### C-axis product of resistivity and mean free path, formation energy and c-axis Drude plasma energy of crystals that contain nitrogen

Below you'll find c-axis product of resistivity and mean free path, formation energy and c-axis Drude plasma energy of 6 crystals that contain nitrogen, as calculated with PBEsol in the unnamed code.

```
crystal,structure,c-axis product of resistivity and mean free path (×10⁻¹⁶ Ω m²),formation energy (eV/atom),c-axis Drude plasma energy (eV)
Zr2NbN3,P-3m1,8.07,-1.684,7.70
Lu3N2,R-3m,58.60,-1.501,1.87
Y3N2,R-3m,74.30,-1.457,1.51
TiMoN,P3m1,10.70,-0.980,5.11
Mo2PN,P-6m2,6.16,-0.522,6.32
NbAlCN,P3m1,16.95,-0.457,2.69
```

There's no obvious connection between formation energy and c-axis product of resistivity and mean free path in these numbers. NbAlCN has the highest formation energy here (-0.457 eV/atom), and Zr2NbN3 the lowest (-1.684 eV/atom).